**Computed minimum direct gap, formation energy and density for a set of crystals of space group C2/m**

For each of 9 crystals of space group C2/m, the table gives the minimum direct gap, formation energy and density as calculated with r2SCAN in GPAW 26.7.0.

| crystal | minimum direct gap (eV) | formation energy (eV/atom) | density (g/cm³) |
|---|---|---|---|
| BaBiO3 | 1.266 | -1.9808 | 7.9 |
| Pb6Te2SeS3 | 0.779 | -0.6010 | 7.8 |
| Hf2Al2O7 | 4.132 | -3.2911 | 6.5 |
| HfSi3O8 | 4.086 | -2.9018 | 6.0 |
| Ta2O5 | 3.800 | -2.9264 | 6.0 |
| AgPSe2 | 0.294 | -0.0523 | 5.2 |
| SiGe2 | 1.328 | 0.0120 | 4.4 |
| NaSbS2 | 0.553 | -0.8018 | 3.7 |
| Li2YScS4 | 2.309 | -2.0983 | 3.0 |

No crystal in the table exceeds BaBiO3 in density (7.9 g/cm³), and none falls below Li2YScS4 (3.0 g/cm³). Sorting by formation energy does not bring the values of density into any recognizable order.